## Crystals that contain magnesium: calculated elastic constant C44, longitudinal speed of sound and volume per atom

Using GPAW at the PBEsol level, I obtained the elastic constant C44, longitudinal speed of sound and volume per atom for 11 crystals that contain magnesium, as tabulated below.

| crystal | structure | C44 (GPa) | longitudinal speed of sound (km/s) | volume per atom (Å³) |
|---|---|---|---|---|
| MgSiN2 | I-42d | 166.4 | 9.890 | 10.67 |
| SrMgTi2O6 | Fm-3m | 95.5 | 8.687 | 11.46 |
| CsMgF3 | cubic perovskite | 51.3 | 5.105 | 14.62 |
| MgCu2SeS2 | I-4m2 | 18.8 | 4.829 | 19.69 |
| MgAl2Se4 | spinel | 43.7 | 4.966 | 22.11 |
| MgS | zinc blende | 27.8 | 6.301 | 22.55 |
| MgHgS2 | P6_3mc | 13.2 | 4.003 | 24.05 |
| Mg4Se3S | P-43m | 23.3 | 4.858 | 25.20 |
| MgSe | wurtzite | 13.7 | 4.525 | 26.15 |
| SrMgGe | half-Heusler | 13.2 | 4.248 | 28.34 |
| MgTe | wurtzite | 9.8 | 3.684 | 33.33 |

I find the largest volume per atom for MgTe and the smallest for MgSiN2, at 33.33 Å³ and 10.67 Å³ respectively. Across the table, the elastic constant C44 and the volume per atom broadly move in opposite directions. An exception is found for MgS and MgCu2SeS2: the elastic constant C44 of MgS is higher (27.8 GPa against 18.8 GPa), yet its volume per atom is larger (22.55 Å³ against 19.69 Å³).